Data on ionisation energy and band gap for films that contain magnesium

Using GPAW at the PBE0@PBE level, we calculated the ionisation energy and band gap of 10 films that contain magnesium. The table summarizes the results. The structures used here were obtained from an earlier relaxation with PBE.

| crystal | crystal structure | film | ionisation energy (eV) | band gap (eV) |
|---|---|---|---|---|
| MgF2(001) | Pa-3 | 7.5 Å | 10.41 | 8.4 |
| MgBe3O4(010) | Cm | 7.1 Å | 7.58 | 6.3 |
| Mg2ZnO3(010) | Immm | 8.5 Å | 6.84 | 4.8 |
| MgZnSe2(10-10) | P6_3mc | 3.6 Å | 7.07 | 4.2 |
| MgZnSeS(11-20) | P3m1 | 12.1 Å | 7.12 | 4.0 |
| MgZnO2(11-20) | R-3m | 9.1 Å | 6.66 | 3.5 |
| MgZnTe2(11-20) | P3m1 | 11.2 Å | 6.42 | 3.5 |
| MgTe(10-10) | P6_3mc | 12.0 Å | 6.50 | 3.4 |
| MgZnCdTe3(11-20) | P3m1 | 6.8 Å | 6.30 | 3.2 |
| SrMg2N2(11-20) | P-3m1 | 3.6 Å | 4.25 | 2.1 |

- MgF2(001) has the highest ionisation energy in the table at 10.41 eV, while SrMg2N2(11-20) has the lowest at 4.25 eV.
- Crystals with a larger band gap tend to have a higher ionisation energy as well.
- Mg2ZnO3(010) departs from this trend: its band gap of 4.8 eV exceeds the 4.0 eV of MgZnSeS(11-20), yet its ionisation energy of 6.84 eV is lower than the 7.12 eV of MgZnSeS(11-20).